Computed band gap and lattice parameter a of crystals with the rock-salt structure that contain lead

Here we turn to 6 crystals with the rock-salt structure that contain lead. Their band gap and lattice parameter a, as listed in the table, come from calculations with PBE performed in VASP 6.6.1. Only the mean atomic mass is independent of the calculations. It is obtained from the formula of each crystal.

| crystal | band gap (eV) | mean atomic mass (u) | a (Å) |
|---|---|---|---|
| PbB | 0.00 | 109.0 | 5.255 |
| PbO | 0.41 | 111.6 | 5.257 |
| WPb | 0.00 | 195.5 | 5.673 |
| TaPb | 0.00 | 194.1 | 5.767 |
| PbS | 0.50 | 119.6 | 6.005 |
| PbTe | 0.83 | 167.4 | 6.566 |

Where the lattice parameter a is larger, the band gap is usually larger too. The tendency is not without exceptions. Thus TaPb has a larger lattice parameter a than PbO (5.767 Å against 5.257 Å), yet its band gap is smaller: 0.00 eV compared with 0.41 eV. Consider PbB and PbO. Their lattice parameter a is practically the same, 5.255 Å against 5.257 Å, but their band gap is not, at 0.00 eV against 0.41 eV.

Calculations with PBE tend to give band gaps smaller than the measured ones.